For 17 crystals of three elements, we calculated the maximum instantaneous d-shell moment and Sommerfeld coefficient with PBEsol+DMFT in w2dynamics, and the results are listed in the table. The crystal structures were relaxed beforehand with a different method, r2SCAN. The DMFT results are for the paramagnetic state at 600 K.

| crystal | structure | max. instantaneous moment of a d shell (μB) | Sommerfeld coefficient γ (mJ/(K²·mol of atoms)) |
|---|---|---|---|
| TaVC2 | P4/mmm | 1.778 | 1.469 |
| AlNi2Cu | P4/mmm | 0.961 | 0.591 |
| ZrTiSi4 | Amm2 | 1.626 | 0.522 |
| WMoN | Imma | 1.733 | 1.260 |
| TaNbN2 | Pmma | 1.566 | 0.498 |
| NiWS4 | P2/c | 0.989 | 1.648 |
| Ba6Ni5S15 | R32 | 1.079 | 1.838 |
| NbPbO3 | cubic perovskite | 1.490 | 1.173 |
| Ti3AlC | Pm-3m | 1.601 | 1.516 |
| WMoN2 | P-6m2 | 1.715 | 1.410 |
| CuPd2Sn | Heusler | 0.657 | 0.838 |
| Al2Ru3Mo3 | R32 | 1.759 | 2.233 |
| ZrTi2C | Cmmm | 1.595 | 2.443 |
| Ti2SiN | P6_3/mmc | 1.560 | 0.954 |
| BaTiSe3 | cubic perovskite | 1.486 | 0.684 |
| Al2CoIr | Heusler | 1.353 | 1.574 |
| ReMoB2 | I-4m2 | 1.714 | 1.024 |

Of all the crystals listed, ZrTi2C has the largest Sommerfeld coefficient (2.443 mJ/(K²·mol of atoms)) and TaNbN2 the smallest (0.498 mJ/(K²·mol of atoms)). Knowing the maximum instantaneous d-shell moment of a crystal here tells you little about its Sommerfeld coefficient. The mean Sommerfeld coefficient is 1.809 mJ/(K²·mol of atoms) for the 3 crystals that contain carbon and 1.161 mJ/(K²·mol of atoms) for all the others. With 1.601 μB and 1.595 μB, Ti3AlC and ZrTi2C are almost equal in maximum instantaneous d-shell moment, yet the Sommerfeld coefficient is 1.516 mJ/(K²·mol of atoms) for Ti3AlC and 2.443 mJ/(K²·mol of atoms) for ZrTi2C.